### Crystals that contain lead: volume per atom, density, formation energy and minimum direct gap

This section reports volume per atom, density, formation energy and minimum direct gap of 11 crystals that contain lead, computed with LDA in SIESTA 5.4.2.

<table>
<tr><th>crystal</th><th>structure</th><th>volume per atom (Å³)</th><th>density (g/cm³)</th><th>formation energy (eV/atom)</th><th>minimum direct gap (eV)</th></tr>
<tr><td>Hf2SnPbO6</td><td>P4/mmm</td><td>13.52</td><td>9.6</td><td>−2.90</td><td>2.004</td></tr>
<tr><td>SrSn2PbO6</td><td>P4/mmm</td><td>13.31</td><td>7.8</td><td>−2.18</td><td>2.018</td></tr>
<tr><td>RbNaPb2Cl6</td><td>P4/mmm</td><td>33.97</td><td>3.6</td><td>−1.52</td><td>1.641</td></tr>
<tr><td>SnPbO2</td><td>P4mm</td><td>17.90</td><td>8.3</td><td>−1.44</td><td>1.569</td></tr>
<tr><td>Pb2O3</td><td>Cmcm</td><td>14.90</td><td>10.3</td><td>−1.22</td><td>0.906</td></tr>
<tr><td>Ba2PbP2</td><td>Cmc2_1</td><td>30.25</td><td>6.0</td><td>−0.87</td><td>0.656</td></tr>
<tr><td>ZnPbS2</td><td>Pmmn</td><td>20.44</td><td>6.8</td><td>−0.62</td><td>1.086</td></tr>
<tr><td>CdPbSe2</td><td>R-3m</td><td>24.78</td><td>8.0</td><td>−0.54</td><td>0.688</td></tr>
<tr><td>PbBi6Te10</td><td>R-3m</td><td>33.32</td><td>8.0</td><td>−0.25</td><td>0.276</td></tr>
<tr><td>Zn2PbTe2Se</td><td>Imm2</td><td>31.03</td><td>6.0</td><td>−0.21</td><td>1.161</td></tr>
<tr><td>SnPbP2</td><td>P3m1</td><td>29.50</td><td>5.5</td><td>0.16</td><td>0.730</td></tr>
</table>

Crystals with a larger minimum direct gap tend to have a lower formation energy, though not in every case. Zn2PbTe2Se and Ba2PbP2 do not follow this tendency. Zn2PbTe2Se has the larger minimum direct gap (1.161 eV against 0.656 eV), but its formation energy (−0.21 eV/atom) is higher than that of Ba2PbP2 (−0.87 eV/atom). The same inconsistency appears for SnPbP2 relative to PbBi6Te10. SnPbP2 has the larger minimum direct gap (0.730 eV vs. 0.276 eV), whereas its formation energy is higher (0.16 eV/atom vs. −0.25 eV/atom). Averaged over the 4 crystals that contain oxygen, the minimum direct gap is 1.624 eV, against 0.891 eV for the remaining crystals. The largest minimum direct gap in the table belongs to SrSn2PbO6 (2.018 eV), the smallest to PbBi6Te10 (0.276 eV).